All 8 crystals that contain germanium in the table were run with PBE in Quantum ESPRESSO 7.5, and the columns give density of states near the Fermi level, elastic constant C11 and band gap.

```
crystal           DOS within 0.2 eV of the Fermi level (states/eV per atom)  C11 (GPa)  band gap (eV)
MoSiGe (I4mm)                                                         0.137     339.26           0.00
WSiGe (I4mm)                                                          0.177     357.71           0.00
La3AlGe (Pm-3m)                                                       1.097      97.40           0.00
Ca3GeAs (Pm-3m)                                                       0.937      78.86           0.00
Ca3GeP (Pm-3m)                                                        0.917      83.38           0.00
Ca3GeN (Pm-3m)                                                        0.757      97.64           0.00
CoGe (CsCl type)                                                      0.615     209.73           0.00
CuGePF (P4/mmm)                                                       0.175     109.57           0.00
```

Of all entries, WSiGe shows the highest elastic constant C11, 357.71 GPa, and Ca3GeAs the lowest, 78.86 GPa. By and large, the elastic constant C11 is lower for crystals whose density of states near the Fermi level is higher. Not every crystal follows the trend. For WSiGe the density of states near the Fermi level is 0.177 states/eV per atom, higher than the 0.137 states/eV per atom of MoSiGe, and still its elastic constant C11 (357.71 GPa) is higher than that of MoSiGe (339.26 GPa). The elastic constant C11 goes down steadily along Ca3GeN 97.64 GPa, Ca3GeP 83.38 GPa, Ca3GeAs 78.86 GPa, as one element moves down its group. Mean elastic constant C11: 86.63 GPa for the 3 crystals that contain calcium, 222.73 GPa for all the others. WSiGe and CuGePF have nearly the same density of states near the Fermi level (0.177 states/eV per atom and 0.175 states/eV per atom), yet their elastic constant C11 differs clearly, 357.71 GPa against 109.57 GPa.